## Point defects in crystals that contain oxygen and their maximum atomic spin moment, distance to the site's neighbours, change in volume per atom and maximum gap near the Fermi level

Listed here are 13 point defects in crystals that contain oxygen with their maximum atomic spin moment, distance to the site's neighbours, change in volume per atom and maximum gap near the Fermi level, calculated with PBEsol in the unnamed plane-wave code.

| crystal | crystal structure | defect | max. spin moment of an atom (μB) | mean distance to neighbours (Å) | change in volume (%) | max. gap near the Fermi level (eV) |
|---|---|---|---|---|---|---|
| BaTiO3 | R3m | Sr-doped, cell of 35 atoms | 0.14 | 2.32 | 6.69 | 2.67 |
| Si2CO6 | C2 | 16.7% B | 0.14 | 1.45 | 1.23 | 6.04 |
| GeO2 | P4_12_12 | Br-doped, cell of 24 atoms | 0.15 | 2.60 | 15.04 | 1.98 |
| ThTi2O6 | C2/c | 25% In | 0.18 | 2.14 | 3.42 | 3.15 |
| K2CO3 | C2/c | 8.33% B | 0.18 | 1.37 | 0.41 | 3.84 |
| SnSiO4 | C222_1 | Sb-doped, cell of 24 atoms | 0.19 | 1.99 | 1.26 | 1.48 |
| LiTaO3 | R3c | Ni-doped, cell of 40 atoms | 0.27 | 1.90 | -2.26 | 1.89 |
| SiGeO4 | Cmmm | Ag-doped, −1.5% biaxial strain in the (001) plane, cell of 48 atoms | 0.31 | 1.99 | 1.90 | 2.18 |
| Na3InP2O8 | C2/m | Ge-doped, cell of 56 atoms | 0.43 | 1.75 | 1.61 | 3.20 |
| CaO | rock salt | As-doped, cell of 32 atoms | 0.44 | 2.63 | 5.82 | 2.20 |
| SnO2 | P4_2/mnm | Ru-doped, cell of 24 atoms | 1.20 | 2.00 | -1.59 | 0.29 |
| HfSiO4 | P2_1 | Fe-doped, cell of 24 atoms | 2.67 | 1.76 | 3.74 | 1.22 |
| Si2GeSnO8 | C2 | Fe-doped, cell of 48 atoms | 2.74 | 1.77 | 0.14 | 0.73 |

- The maximum atomic spin moment tends to be smaller in crystals whose maximum gap near the Fermi level is larger.
- The tendency does not hold for Ge-doped Na3InP2O8 and Br-doped GeO2. Although the maximum gap near the Fermi level of Ge-doped Na3InP2O8 is larger (3.20 eV against 1.98 eV), its maximum atomic spin moment is larger (0.43 μB against 0.15 μB).
- A second deviation occurs for As-doped CaO and Sb-doped SnSiO4. Although the maximum gap near the Fermi level of As-doped CaO is larger (2.20 eV against 1.48 eV), its maximum atomic spin moment is larger (0.44 μB against 0.19 μB).
- Crystals that contain tin (3 of them) have a mean maximum atomic spin moment of 1.38 μB, compared with 0.49 μB for the others.